Calculated distance to the site's neighbours and change in volume per atom of point defects in crystals that contain germanium

This table contains 11 point defects in crystals that contain germanium and their distance to the site's neighbours and change in volume per atom, each calculated with MS2 in GPAW.

\begin{tabular}{lrrrr}
\hline
crystal & crystal structure & defect & mean distance to neighbours (Å) & change in volume (\%) \\
\hline
SiGe7 & P3m1 & 3.57\% Ga & 2.4279 & 0.004 \\
SiGe5 & P6\_3mc & P-doped, cell of 36 atoms & 2.4250 & -0.013 \\
Ge & P6\_3/mmc & 12.5\% P & 2.3917 & -1.333 \\
Si2GeC & P3m1 & 25\% Ga & 2.3986 & 0.009 \\
Si2GeC3 & P3m1 & Ga-doped, cell of 24 atoms & 2.0587 & 1.315 \\
Si2GeSn & Pmm2 & 25\% B, +1.5\% biaxial strain in the (001) plane & 2.1562 & -5.506 \\
Si3Ge4Sn & Amm2 & 25\% Sb, +2.4\% biaxial strain in the (001) plane & 2.6655 & 3.274 \\
BaHfGe2Cl & Cc & 25\% Sn & 2.8332 & 3.961 \\
PtGeO3 & Cc & 25\% Ga & 2.0189 & -0.700 \\
NiPdSiGe & Pmm2 & 25\% Sn & 2.6879 & 3.245 \\
SiGe3 & P3m1 & 16.7\% As & 2.4552 & 1.312 \\
\hline
\end{tabular}

The distance to the site's neighbours is mostly larger where the change in volume per atom is larger, though not in every case. Ga-doped Si2GeC3 and P-doped SiGe5 run against this tendency: Ga-doped Si2GeC3 has the larger change in volume per atom (1.315 % against -0.013 %), yet its distance to the site's neighbours is smaller (2.0587 Å against 2.4250 Å).